## Calculated band gap and electron affinity of films with (100) faces

Each row of the table below is one of 7 films with (100) faces. The columns give the band gap and electron affinity, which we calculated with vdW-DF-cx in SIESTA 5.4.2. We did not relax the structures in this step. They had already been relaxed with r2SCAN.

| crystal | crystal structure | film | band gap (eV) | electron affinity (eV) |
|---|---|---|---|---|
| BaH2(100) | Pnma | 9.9 Å | 2.88 | 1.572 |
| NaLuSeS(100) | I4_1md | 11.2 Å | 2.18 | 2.871 |
| ZnCd2SeS2(100) | I-4m2 | 8.1 Å | 1.72 | 4.098 |
| B3P2N(100) | Imm2 | 7.5 Å | 0.90 | 4.764 |
| Al5AsP4(100) | Imm2 | 7.8 Å | 1.40 | 4.136 |
| WO3(100) | P4/ncc | 13.1 Å | 1.04 | 7.277 |
| BaLi2GeS4(100) | I-42m | 16.7 Å | 2.18 | 3.791 |

- Of all the crystals, BaH2(100) had the largest band gap (2.88 eV), while B3P2N(100) had the smallest (0.90 eV).
- The electron affinity and the band gap tended to move in opposite directions. Crystals whose electron affinity was larger mostly had a band gap that was smaller.
- The trend did not hold for every pair. WO3(100) had the larger electron affinity (7.277 eV against 4.764 eV), yet its band gap (1.04 eV) was larger than that of B3P2N(100) (0.90 eV).